We calculate the bulk modulus and entropy at 298 K of 7 crystals that contain calcium with PBEsol, using Quantum ESPRESSO, and collect the results in the table below. Only the mean atomic mass derives from the formula itself, not from the calculations.

```
crystal	structure	mean atomic mass (u)	bulk modulus (GPa)	entropy at 298 K (J/(K·mol of atoms))
CaTl3	Cu3Au type	163	40.3	54.62
Ca3Tl2Cd	P-3m1	107	37.4	47.02
Ca2PI	R-3m	60	36.9	36.05
CaSi2	R-3m	32	65.5	24.87
CaSi2	CdI2 type	32	63.0	26.86
CaO	rock salt	28	115.9	20.12
CaB6	Pm-3m	15	152.5	12.08
```

The data show a broad trend in which the entropy at 298 K is lower where the bulk modulus is higher. Compared with Ca2PI, CaTl3 has a higher bulk modulus (40.3 GPa against 36.9 GPa) but a higher entropy at 298 K (54.62 J/(K·mol of atoms) against 36.05 J/(K·mol of atoms)), contrary to the trend. The highest bulk modulus belongs to CaB6, with 152.5 GPa. At the other end, the bulk modulus of Ca2PI is lowest, with 36.9 GPa.